# Computed work function and density of states near the Fermi level in a set of films with (11-20) faces

Listed here are 10 films with (11-20) faces together with their work function and density of states near the Fermi level. The values were computed with LDA in CP2K. The structures used were those relaxed previously with PBE, a separate method.

| crystal | crystal structure | film | work function (eV) | DOS within 0.2 eV of the Fermi level (states/eV per atom) |
|---|---|---|---|---|
| VMoN2(11-20) | P-6m2 | 7.1 Å | 4.776 | 0.579 |
| Ti4InSbC2(11-20) | P-6m2 | 6.4 Å | 3.990 | 0.632 |
| MoP(11-20) | WC type | 6.5 Å | 4.967 | 0.793 |
| CaSi2(11-20) | CdI2 type | 5.8 Å | 4.246 | 0.506 |
| CoNiSi3Ge(11-20) | R3m | 3.9 Å | 4.711 | 0.532 |
| Sc2Al(11-20) | P6_3/mmc | 4.9 Å | 3.514 | 1.917 |
| VB2(11-20) | P6/mmm | 7.5 Å | 5.642 | 0.362 |
| Zr2SnC(11-20) | P6_3/mmc | 8.4 Å | 3.808 | 0.502 |
| Si2GeC(11-20) | P3m1 | 8.7 Å | 4.547 | 0.180 |
| Ti(11-20) | P6/mmm | 6.9 Å | 4.357 | 2.024 |

The density of states near the Fermi level ranges from 0.180 states/eV per atom for Si2GeC(11-20) to 2.024 states/eV per atom for Ti(11-20). In this table the density of states near the Fermi level and the work function show no clear relation.